Computed mean nearest-neighbour distance and band gap for single layers

Listed below are 7 single layers together with their mean nearest-neighbour distance and band gap. These values were obtained from rev-vdW-DF2 calculations in CP2K.

```
crystal	mean nearest-neighbour distance (Å)	band gap (eV)
TiMoTe4	2.771	0.0
Zr2TeSe2S	2.664	0.0
GaIn3Se4	2.611	1.4
Pt2Sn2Se7S	2.545	0.8
PtSnS4	2.446	1.3
GeS	2.442	1.7
WMoSeS3	2.433	1.6
```

As a rule, though not without exceptions, the crystals with the larger band gap are those with the smaller mean nearest-neighbour distance. This does not hold for GaIn3Se4 and Pt2Sn2Se7S. The band gap is 1.4 eV for GaIn3Se4 and 0.8 eV for Pt2Sn2Se7S, whereas the mean nearest-neighbour distance is 2.611 Å for GaIn3Se4 and 2.545 Å for Pt2Sn2Se7S, so that the mean nearest-neighbour distance of GaIn3Se4 is larger.